Band gap and ionisation energy for a set of sheets that contain sulfur

For 7 sheets that contain sulfur, the band gap and ionisation energy were calculated with vdW-DF-C09, using SIESTA 5.4.2, and are given below. Structural relaxation had been done beforehand with PBE+D3(BJ).

```
crystal                 form  band gap (eV)  ionisation energy (eV)
Al2Cu2Bi2S3Cl8      2 layers            1.3                     6.4
Zr2Hf3S10           2 layers            1.0                     6.3
Mo2SeS3         single layer            1.7                     5.9
MnReS4          single layer            1.0                     5.9
In2SeS              2 layers            1.2                     5.8
Ga2SeS              2 layers            1.8                     5.7
WMoS4               2 layers            1.2                     5.4
```

Of the crystals in the table, Al2Cu2Bi2S3Cl8 had the highest ionisation energy, at 6.4 eV, and WMoS4 the lowest, at 5.4 eV. No clear relation between the band gap and the ionisation energy was seen in this table.